In the table that follows, 13 crystals that contain lithium are listed together with their formation energy, mean nearest-neighbour distance and density. These values were not measured but calculated, with SevenNet-0 in SevenNet. The mean atomic mass was derived from the formula of each crystal rather than from the calculations.

```
crystal        structure  mean atomic mass (u)  formation energy (eV/atom)  mean nearest-neighbour distance (Å)  density (g/cm³)
Rb2LiInCl6          R-3m                 50.54                     -1.7077                               2.7664             2.99
Li4Te6CO           P-62m                 68.45                     -0.2366                               2.4668             4.75
LiGa2Pt          Heusler                 85.37                     -0.6210                               2.6768             9.60
LiMg14Sn            Amm2                 29.12                     -0.0415                               3.1499             2.14
Li5ReO6             C2/m                 26.41                     -1.9843                               1.9763             4.86
Li2SO4            P2_1/c                 15.71                     -1.9387                               1.6244             2.11
SrLiAlF6           P-31c                 26.17                     -3.5611                               1.9284             3.27
LiTaO3              Cmcm                 47.18                     -2.6021                               1.9218             5.36
LiZr2BiO6         P4/mmm                 49.44                     -2.4116                               2.2319             5.77
LiMn2S4           spinel                 35.01                     -0.7407                               2.3386             3.41
Li4Mg2ZnCdAg8       P2/m                 69.82                     -0.2170                               2.7730             6.70
Na2LiAg2F5          Imm2                 36.37                     -2.0109                               2.2835             4.45
KLiTa2O6              C2                 50.39                     -2.6622                               2.0577             5.89
```

The values of the mean nearest-neighbour distance spanned the range between Li2SO4, with 1.6244 Å, and LiMg14Sn, with 3.1499 Å. As a tendency, the mean nearest-neighbour distance increased along with the formation energy across the table. One exception was Li2SO4: its formation energy was higher than that of KLiTa2O6 (-1.9387 eV/atom against -2.6622 eV/atom), yet its mean nearest-neighbour distance, 1.6244 Å, was smaller than the 2.0577 Å of KLiTa2O6. The tendency was likewise broken by Li4Te6CO when set beside Rb2LiInCl6. Its formation energy was higher, -0.2366 eV/atom as opposed to -1.7077 eV/atom for Rb2LiInCl6, while its mean nearest-neighbour distance was smaller, 2.4668 Å as opposed to 2.7664 Å.